### Change in volume per atom, density of states near the Fermi level and distance to the site's neighbours of point defects in crystals that contain indium

Using VASP, I obtained the change in volume per atom, density of states near the Fermi level and distance to the site's neighbours of 21 point defects in crystals that contain indium at the PBEsol level. These calculated values are listed in the table.

```json
[
  {"crystal": "InAg2Sn", "crystal structure": "P4/mmm", "defect": "25% Al", "change in volume (%)": -2.6, "DOS within 0.4 eV of the Fermi level (states/eV per atom)": 0.348, "mean distance to neighbours (Å)": 2.97},
  {"crystal": "CaIn2Si2", "crystal structure": "P4mm", "defect": "12.5% Pb", "change in volume (%)": -0.1, "DOS within 0.4 eV of the Fermi level (states/eV per atom)": 0.215, "mean distance to neighbours (Å)": 3.31},
  {"crystal": "GaIn3Sb4", "crystal structure": "P3m1", "defect": "6.25% Te", "change in volume (%)": 0.9, "DOS within 0.4 eV of the Fermi level (states/eV per atom)": 0.115, "mean distance to neighbours (Å)": 2.85},
  {"crystal": "In2Pt", "crystal structure": "antifluorite", "defect": "Zn-doped, cell of 24 atoms", "change in volume (%)": -1.3, "DOS within 0.4 eV of the Fermi level (states/eV per atom)": 0.406, "mean distance to neighbours (Å)": 2.72},
  {"crystal": "GaInBi2", "crystal structure": "P-4m2", "defect": "12.5% Zn", "change in volume (%)": -0.4, "DOS within 0.4 eV of the Fermi level (states/eV per atom)": 0.394, "mean distance to neighbours (Å)": 3.37},
  {"crystal": "InSb", "crystal structure": "I-4m2", "defect": "12.5% Sn, −0.8% biaxial strain in the (001) plane", "change in volume (%)": 0.4, "DOS within 0.4 eV of the Fermi level (states/eV per atom)": 0.396, "mean distance to neighbours (Å)": 3.05},
  {"crystal": "In3Sb2P", "crystal structure": "P3m1", "defect": "Te-doped, cell of 24 atoms", "change in volume (%)": 1.3, "DOS within 0.4 eV of the Fermi level (states/eV per atom)": 0.126, "mean distance to neighbours (Å)": 2.90},
  {"crystal": "In2PN", "crystal structure": "R3m", "defect": "C-doped, cell of 28 atoms", "change in volume (%)": -0.2, "DOS within 0.4 eV of the Fermi level (states/eV per atom)": 0.140, "mean distance to neighbours (Å)": 2.22},
  {"crystal": "InAg9AuSn", "crystal structure": "Pm", "defect": "Mg-doped, cell of 24 atoms", "change in volume (%)": 0.4, "DOS within 0.4 eV of the Fermi level (states/eV per atom)": 0.290, "mean distance to neighbours (Å)": 2.92},
  {"crystal": "Nb2InC", "crystal structure": "P6_3/mmc", "defect": "25% Cd", "change in volume (%)": -0.1, "DOS within 0.4 eV of the Fermi level (states/eV per atom)": 0.411, "mean distance to neighbours (Å)": 3.10},
  {"crystal": "In3Ni2Au2Sn3", "crystal structure": "P3m1", "defect": "16.7% Ga", "change in volume (%)": -1.2, "DOS within 0.4 eV of the Fermi level (states/eV per atom)": 0.357, "mean distance to neighbours (Å)": 2.85},
  {"crystal": "Ti2InN", "crystal structure": "P6_3/mmc", "defect": "C-doped, cell of 32 atoms", "change in volume (%)": 0.7, "DOS within 0.4 eV of the Fermi level (states/eV per atom)": 0.496, "mean distance to neighbours (Å)": 2.09},
  {"crystal": "GaIn2SbAs2", "crystal structure": "P3m1", "defect": "Ge-doped, cell of 24 atoms", "change in volume (%)": -0.6, "DOS within 0.4 eV of the Fermi level (states/eV per atom)": 0.131, "mean distance to neighbours (Å)": 2.53},
  {"crystal": "In3Ag", "crystal structure": "P6_3/mmc", "defect": "Ni-doped, cell of 24 atoms", "change in volume (%)": -2.4, "DOS within 0.4 eV of the Fermi level (states/eV per atom)": 0.432, "mean distance to neighbours (Å)": 2.78},
  {"crystal": "InB2AsP2", "crystal structure": "I-4m2", "defect": "Te-doped, cell of 30 atoms", "change in volume (%)": 2.9, "DOS within 0.4 eV of the Fermi level (states/eV per atom)": 0.150, "mean distance to neighbours (Å)": 2.40},
  {"crystal": "InAu5Sn6", "crystal structure": "C2/m", "defect": "16.7% Pb", "change in volume (%)": 1.6, "DOS within 0.4 eV of the Fermi level (states/eV per atom)": 0.400, "mean distance to neighbours (Å)": 2.94},
  {"crystal": "InBAsP", "crystal structure": "P3m1", "defect": "Ge-doped, cell of 36 atoms", "change in volume (%)": -0.7, "DOS within 0.4 eV of the Fermi level (states/eV per atom)": 0.108, "mean distance to neighbours (Å)": 2.21},
  {"crystal": "GaInTe2", "crystal structure": "R-3m", "defect": "Ni-doped, cell of 28 atoms", "change in volume (%)": -3.4, "DOS within 0.4 eV of the Fermi level (states/eV per atom)": 0.326, "mean distance to neighbours (Å)": 2.71},
  {"crystal": "InBSbN", "crystal structure": "P3m1", "defect": "25% Si, −1.2% biaxial strain in the (0001) plane", "change in volume (%)": 4.0, "DOS within 0.4 eV of the Fermi level (states/eV per atom)": 0.180, "mean distance to neighbours (Å)": 1.95},
  {"crystal": "GaInPt", "crystal structure": "half-Heusler", "defect": "Pd-doped, cell of 24 atoms", "change in volume (%)": -0.1, "DOS within 0.4 eV of the Fermi level (states/eV per atom)": 0.429, "mean distance to neighbours (Å)": 2.67},
  {"crystal": "Al4In2As5P", "crystal structure": "P3m1", "defect": "Zn-doped, cell of 36 atoms", "change in volume (%)": 0.0, "DOS within 0.4 eV of the Fermi level (states/eV per atom)": 0.350, "mean distance to neighbours (Å)": 2.68}
]
```

I see no systematic connection between the distance to the site's neighbours and the density of states near the Fermi level in these data.